Point defects in crystals that contain antimony: calculated maximum shift of a host atom and outward shift of the neighbours

For this numerical experiment the maximum shift of a host atom and outward shift of the neighbours of 15 point defects in crystals that contain antimony were calculated with PBEsol, using the unnamed code, and the results are collected in the following table.

| crystal | crystal structure | defect | max. shift of a host atom (Å) | mean outward shift of neighbours (Å) |
|---|---|---|---|---|
| MnCoSb6 | C2/m | Co-on-Mn antisite, cell of 32 atoms | 0.1 | -0.046 |
| Y8SbAs3Te4 | R-3m | As vacancy, cell of 31 atoms | 0.1 | 0.040 |
| HfTiCo2Sb2 | R3m | Co vacancy (next to 1 Hf, 4 Sb and 3 Ti), cell of 23 atoms | 0.1 | -0.033 |
| GaInSbAs | P3m1 | Ga-on-Sb antisite, cell of 36 atoms | 0.2 | -0.152 |
| GaIn3Sb3P | Pmm2 | Ga-on-Sb antisite (site 2 of 3), cell of 32 atoms | 0.2 | -0.167 |
| SrSb2O6 | P-31m | Sb vacancy, cell of 26 atoms | 0.3 | 0.176 |
| GeSb2Se4 | R-3m | Ge-on-Sb antisite, +1.5% biaxial strain in the (0001) plane, cell of 28 atoms | 0.3 | -0.184 |
| Al2GaSb3 | P3m1 | Al vacancy (site 1 of 2), cell of 23 atoms | 0.4 | -0.326 |
| GaAlSb2 | P3m1 | Ga vacancy, cell of 35 atoms | 0.4 | -0.281 |
| GaIn3Sb4 | I-42m | Ga vacancy, cell of 39 atoms | 0.4 | -0.411 |
| Ga3SbAs2 | P3m1 | Ga vacancy (site 1 of 6), cell of 47 atoms | 0.4 | -0.219 |
| Al3Ga4InSb6As2 | Pm | Sb vacancy (site 4 of 6), cell of 31 atoms | 0.6 | -0.273 |
| Ga2SbAs | R3m | Sb vacancy, cell of 27 atoms | 0.7 | -0.361 |
| Al2Ga3Sb4As | Imm2 | Sb vacancy (site 1 of 4), cell of 49 atoms | 0.7 | -0.222 |
| Al2SbAs | P3m1 | As vacancy (site 2 of 3), cell of 47 atoms | 1.1 | -0.417 |

Within the table, the Sb vacancy in SrSb2O6 has the largest outward shift of the neighbours, at 0.176 Å, while the As vacancy in Al2SbAs has the smallest, at -0.417 Å. On the whole, the maximum shift of a host atom is smaller where the outward shift of the neighbours is larger, even if not every pair of crystals follows this pattern.

One pair that departs from this trend is the Sb vacancy in Al2Ga3Sb4As and the Ga vacancy in GaIn3Sb4. Although the outward shift of the neighbours of the Sb vacancy in Al2Ga3Sb4As is larger (-0.222 Å compared with -0.411 Å), its maximum shift of a host atom of 0.7 Å is larger than the 0.4 Å found for the Ga vacancy in GaIn3Sb4. Splitting the table into the 9 crystals that contain gallium and the rest, we obtain mean outward shift of the neighbours values of -0.268 Å and -0.077 Å, respectively.